# Calculated ionisation energy, electron affinity and band gap of films that contain fluorine

We calculated the ionisation energy, electron affinity and band gap of 15 films that contain fluorine with PBE, using VASP. The results are collected in the table. Structural relaxation was done beforehand, with PBEsol.

\begin{tabular}{lrrrrr}
\hline
crystal & crystal structure & film & ionisation energy (eV) & electron affinity (eV) & band gap (eV) \\
\hline
CaF2(010) & Pnma & 5.3 Å & 8.44 & 1.572 & 6.9 \\
SrF2(111) & fluorite & 10.0 Å & 7.69 & 1.258 & 6.4 \\
Li3Al3H2F10(110) & – & 9 Å, H at the surface & 7.60 & 1.882 & 5.7 \\
SrCaF4(110) & – & 8 Å, Ca at the surface & 6.85 & 1.230 & 5.6 \\
KF(110) & – & 11 Å, K at the surface & 5.58 & 0.897 & 4.7 \\
PbF2(001) & P2\_12\_12\_1 & 16.1 Å & 6.42 & 2.271 & 4.1 \\
CaHF(110) & half-Heusler & 5.7 Å & 4.62 & 0.934 & 3.7 \\
LaOF(11-20) & R-3m & 4.0 Å & 4.96 & 1.295 & 3.7 \\
ZnF2(110) & rutile & 6.7 Å & 8.34 & 4.972 & 3.4 \\
AgHF2(11-20) & R-3m & 3.7 Å & 6.42 & 3.889 & 2.5 \\
K2AgF3(110) & – & 11 Å, Ag at the surface & 6.30 & 4.284 & 2.0 \\
SrZnNF(100) & P4/nmm & 5.5 Å & 3.46 & 2.733 & 0.7 \\
Si2Ge2F(010) & – & 13 Å, H-capped, F at the surface & 6.73 & 6.394 & 0.3 \\
TiInF4(110) & P-43m & 7.2 Å & 3.10 & 2.931 & 0.2 \\
FeF2(001) & rutile & 5.6 Å & 4.54 & 4.370 & 0.2 \\
\hline
\end{tabular}

If one sorts the crystals by ionisation energy, the band gap mostly increases along with it: a higher ionisation energy tends to come with a larger band gap. Compare Si2Ge2F(010) with CaHF(110). The ionisation energy of Si2Ge2F(010) is higher (6.73 eV against 4.62 eV), while its band gap is smaller (0.3 eV against 3.7 eV), contrary to the tendency. We also find the tendency broken for ZnF2(110) relative to KF(110). Even though the ionisation energy of ZnF2(110) is higher (8.34 eV, against 5.58 eV for KF(110)), the computed band gap of ZnF2(110), 3.4 eV, is smaller than the 4.7 eV obtained for KF(110). Two crystals of nearly equal ionisation energy, CaHF(110) at 4.62 eV and FeF2(001) at 4.54 eV, have a clearly different band gap, namely 3.7 eV and 0.2 eV. Of the crystals in the table, CaF2(010) has the highest ionisation energy (8.44 eV) and TiInF4(110) the lowest (3.10 eV).